Computed electron affinity and minimum direct gap for a set of films with (110) faces

For 13 films with (110) faces, the electron affinity and minimum direct gap were calculated with PBEsol using Quantum ESPRESSO. The results are given in the table below.

| crystal | crystal structure | film | electron affinity (eV) | minimum direct gap (eV) |
|---|---|---|---|---|
| LiF(110) | rock salt | 15.6 Å | 1.0 | 6.177 |
| CsCl(110) | rock salt | 9.7 Å | 1.2 | 4.357 |
| NaCl(110) | rock salt | 21.8 Å | 1.8 | 4.388 |
| ZrNF(110) | half-Heusler | 7.3 Å | 2.0 | 3.348 |
| Ca3BN3(110) | P4/mmm | 7.5 Å | 2.1 | 0.868 |
| Pb5Se4S(110) | I4/mmm | 6.1 Å | 3.2 | 1.166 |
| SnPbSe2(110) | – | 9 Å, Sn at the surface | 4.1 | 0.912 |
| BN(110) | zinc blende | 12.7 Å | 4.3 | 2.946 |
| GeS2(110) | I-42d | 5.9 Å | 4.6 | 2.006 |
| InTe(110) | C2/m | 12.4 Å | 5.0 | 0.614 |
| HfSiO4(110) | F-43m | 8.7 Å | 5.0 | 0.869 |
| Cs2PdF6(110) | Fm-3m | 9.5 Å | 5.1 | 2.052 |
| Cu2Ag3Cl5(110) | – | 10 Å, Cu at the surface | 5.3 | 0.576 |

Of the crystals in the table, LiF(110) had the largest minimum direct gap (6.177 eV) and Cu2Ag3Cl5(110) the smallest minimum direct gap (0.576 eV). A tendency was seen for the electron affinity to be smaller in crystals with a larger minimum direct gap. The trend was broken by Cs2PdF6(110) and Ca3BN3(110): although the minimum direct gap was larger for Cs2PdF6(110) (2.052 eV) than for Ca3BN3(110) (0.868 eV), the electron affinity of Cs2PdF6(110) was larger, at 5.1 eV against 2.1 eV. The crystals Ca3BN3(110) and HfSiO4(110) had nearly the same minimum direct gap (0.868 eV and 0.869 eV) but clearly different values of electron affinity (2.1 eV and 5.0 eV). The 3 crystals that contain fluorine had a mean minimum direct gap of 3.859 eV, compared with 1.870 eV for the remainder.